# Effective electron mass, lattice parameter b and density for a set of crystals of space group P-1 that contain fluorine

So far, 8 crystals of space group P-1 that contain fluorine have been calculated with r2SCAN+D3(BJ) in the unnamed plane-wave code, and their effective electron mass, lattice parameter b and density are listed in the table. As for the mean atomic mass, it is given by the formula rather than computed.

```
crystal	electron mass (mₑ)	mean atomic mass (u)	b (Å)	density (g/cm³)
SnAs2H22C16Br6F2	1.8	20	8.8659	2.49
H2C10SO2F4	1.1	14	8.0627	1.98
TeH2C10O2F4	1.1	19	9.0835	2.55
SiH22C16Br6N2F2	2.3	16	8.0272	2.26
SnH22C16Br6N2F2	2.6	18	8.0897	2.43
PH2C8OF3	3.3	13	6.0952	1.90
H2SeC10O2F4	1.1	16	8.3254	2.29
PH2C8SF3	3.2	15	6.1075	1.97
```

Among these crystals, TeH2C10O2F4 has the largest lattice parameter b (9.0835 Å) and PH2C8OF3 the smallest (6.0952 Å). With some exceptions, the crystals whose lattice parameter b is larger also show a higher density. The trend does not hold for H2C10SO2F4 and SiH22C16Br6N2F2. Although H2C10SO2F4 has the larger lattice parameter b (8.0627 Å against 8.0272 Å), its density is lower: 1.98 g/cm³ against 2.26 g/cm³. Similar lattice parameters b do not mean similar densities, as H2C10SO2F4 and SnH22C16Br6N2F2 show with 8.0627 Å and 8.0897 Å against 1.98 g/cm³ and 2.43 g/cm³.